Table of distance to the site's neighbours and substitution energy for strontium-doped crystals

Using VASP 6.6.1 with PBEsol, the distance to the site's neighbours and substitution energy were computed for 11 strontium-doped crystals. The table below summarises the results.

| crystal | crystal structure | defect | mean distance to neighbours (Å) | substitution energy (eV) |
|---|---|---|---|---|
| RbZn4As3 | P4/mmm | Sr-doped, cell of 32 atoms | 3.8179 | -0.462 |
| K4CdAs2 | R-3m | Sr-doped, cell of 28 atoms | 3.6759 | -0.385 |
| BaRh2 | cubic Laves | Sr-doped, cell of 24 atoms | 3.1860 | -0.339 |
| K3GaO3 | C2/m | Sr-doped, cell of 28 atoms | 2.6211 | -0.225 |
| BaH2 | fluorite | Sr-doped, cell of 48 atoms | 2.5923 | -0.103 |
| CaSi2 | R-3m | Sr-doped, cell of 24 atoms | 3.0992 | 0.142 |
| Ba2ZrHfO6 | P4/mmm | Sr-doped, cell of 30 atoms | 2.9179 | 0.289 |
| CaNiH3 | cubic perovskite | Sr-doped, cell of 40 atoms | 2.5183 | 0.440 |
| LaTi2O6 | I-42m | Sr-doped, cell of 36 atoms | 2.7865 | 3.184 |
| LuPO4 | I4_1/amd | Sr-doped, cell of 36 atoms | 2.4177 | 4.595 |
| Sc3Al2N5 | C2/m | Sr-doped, cell of 30 atoms | 2.3809 | 5.710 |

Of the crystals in the table, Sr-doped Sc3Al2N5 had the highest substitution energy, at 5.710 eV, and Sr-doped RbZn4As3 the lowest, at -0.462 eV. The substitution energy and the distance to the site's neighbours generally moved in opposite directions: a higher substitution energy mostly went with a smaller distance to the site's neighbours. Compared with Sr-doped K3GaO3, Sr-doped CaSi2 had a higher substitution energy, 0.142 eV against -0.225 eV, and yet a larger distance to the site's neighbours, 3.0992 Å against 2.6211 Å, contrary to the tendency.

Only neutral defects were considered, and the reference for exchanged atoms was the pure elements.